**Mean nearest-neighbour distance, density and shear modulus of crystals that contain calcium**

We report here the mean nearest-neighbour distance, density and shear modulus of 9 crystals that contain calcium, as calculated at the SevenNet-0 level in SevenNet.

```
crystal            mean nearest-neighbour distance (Å)  density (g/cm³)  shear modulus (GPa)
Ca3In2Sb4 (Pnnm)                                2.9899            4.926                 8.58
SrCaV2O6 (P4/mmm)                               2.0835            4.628                51.60
CaIn2SbP (P6_3mc)                               2.8274            4.794                13.81
Ca3MgSe4 (Pm-3m)                                2.9293            3.802                26.33
CaYbMg4Bi4 (C2/m)                               3.0248            6.177                10.46
Ca2Hg3Si (R-3m)                                 3.0577            8.084                 9.30
Ca3SnO (Pm-3m)                                  2.6217            3.729                30.52
CaLuAl4Ge4 (P2/m)                               2.6267            4.819                11.06
CaMgAsBr (Pmm2)                                 2.6854            2.769                10.26
```

A larger mean nearest-neighbour distance is, on the whole, accompanied by a higher density. The comparison of Ca3MgSe4 with CaLuAl4Ge4 runs counter to this trend. Although Ca3MgSe4 has the larger mean nearest-neighbour distance of the two (2.9293 Å against 2.6267 Å), its density is lower (3.802 g/cm³ against 4.819 g/cm³).